The gap between filled and empty levels, maximum shift of a host atom and defect formation energy of point defects in crystals that contain bismuth

Here we collect 6 point defects in crystals that contain bismuth and list their gap between filled and empty levels, maximum shift of a host atom and defect formation energy. All values were calculated with PBE+D3(BJ), using VASP.

| crystal | crystal structure | defect | gap between filled and empty levels (eV) | max. shift of a host atom (Å) | defect formation energy (eV) |
|---|---|---|---|---|---|
| Bi2SbTe3 | P3m1 | Sb-on-Bi antisite (site 2 of 4), cell of 36 atoms | 0.077 | 0.06 | 0.26 |
| PbBi4Te7 | P-3m1 | Bi-on-Te antisite (site 3 of 4), cell of 36 atoms | 0.000 | 0.07 | 0.91 |
| Bi2Sb2Te3S3 | R3m | Te-on-Sb antisite (site 1 of 2), cell of 30 atoms | 0.000 | 0.20 | 1.08 |
| BiSb3Te5Se | R3m | Te vacancy (site 1 of 5), cell of 29 atoms | 0.198 | 0.16 | 1.55 |
| BiSbTe2Se | R3m | Bi interstitial, cell of 31 atoms | 0.000 | 3.58 | 1.93 |
| Bi6Te5Se | P3m1 | N interstitial, cell of 37 atoms | 0.000 | 0.62 | 2.44 |

In most cases, going to a crystal with a higher defect formation energy also brings a larger maximum shift of a host atom. A counterexample is the Te vacancy in BiSb3Te5Se, which has a higher defect formation energy than the Te-on-Sb antisite in Bi2Sb2Te3S3 (1.55 eV against 1.08 eV) and still a maximum shift of a host atom that is smaller (0.16 Å against 0.20 Å). Of all the crystals listed, the N interstitial in Bi6Te5Se has the highest defect formation energy (2.44 eV) and the Sb-on-Bi antisite in Bi2SbTe3 the lowest (0.26 eV). The defects are neutral, and their energies are for atoms exchanged with the pure elements.